## Calculated distance to the site's neighbours and substitution energy of point defects in crystals that contain tellurium

Here you will find 14 point defects in crystals that contain tellurium with their distance to the site's neighbours and substitution energy, each value calculated using rev-vdW-DF2 as implemented in VASP.

| crystal | crystal structure | defect | mean distance to neighbours (Å) | substitution energy (eV) |
|---|---|---|---|---|
| WMoTe3Se | P-3m1 | S-doped, cell of 36 atoms | 2.415 | -1.302 |
| NbWTe2S2 | P-6m2 | Re-doped, cell of 24 atoms | 2.432 | 1.591 |
| WMoTe3S | P3m1 | P-doped, cell of 24 atoms | 2.444 | 1.203 |
| WMoTe2Se2 | P3m1 | Cl-doped, cell of 24 atoms | 2.523 | 0.535 |
| Mo2TeSe3 | P-6m2 | Br-doped, cell of 36 atoms | 2.604 | 0.008 |
| Mo4Te3SeS4 | P3m1 | Br-doped, cell of 36 atoms | 2.638 | 0.217 |
| PbSb2Te4 | R-3m | P-doped, cell of 28 atoms | 2.689 | 0.928 |
| TiPtTe2Se2 | P-3m1 | Al-doped, cell of 24 atoms | 2.718 | 0.009 |
| VCoTe4 | P-6m2 | W-doped, cell of 24 atoms | 2.730 | 0.923 |
| WMoTe4 | P-6m2 | Ta-doped, cell of 24 atoms | 2.768 | -0.083 |
| NbMoTe2Se2 | P-6m2 | Ta-doped, cell of 24 atoms | 2.775 | 0.025 |
| HfTaTe4 | P2/m | Sb-doped, cell of 24 atoms | 2.850 | 0.969 |
| Ge2As2Te5 | P-3m1 | P-doped, cell of 36 atoms | 2.889 | 1.082 |
| ScGe2SbTe5 | P3m1 | Mg-doped, cell of 36 atoms | 3.021 | 1.770 |

The highest substitution energy in the table belongs to Mg-doped ScGe2SbTe5, at 1.770 eV. At the other end, S-doped WMoTe3Se has the lowest substitution energy, at -1.302 eV. Knowing the distance to the site's neighbours of a crystal here tells you little about its substitution energy, because the two do not track each other in any clear way. A similar distance to the site's neighbours does not guarantee a similar substitution energy. Compare S-doped WMoTe3Se (2.415 Å, -1.302 eV) with Re-doped NbWTe2S2 (2.432 Å, 1.591 eV).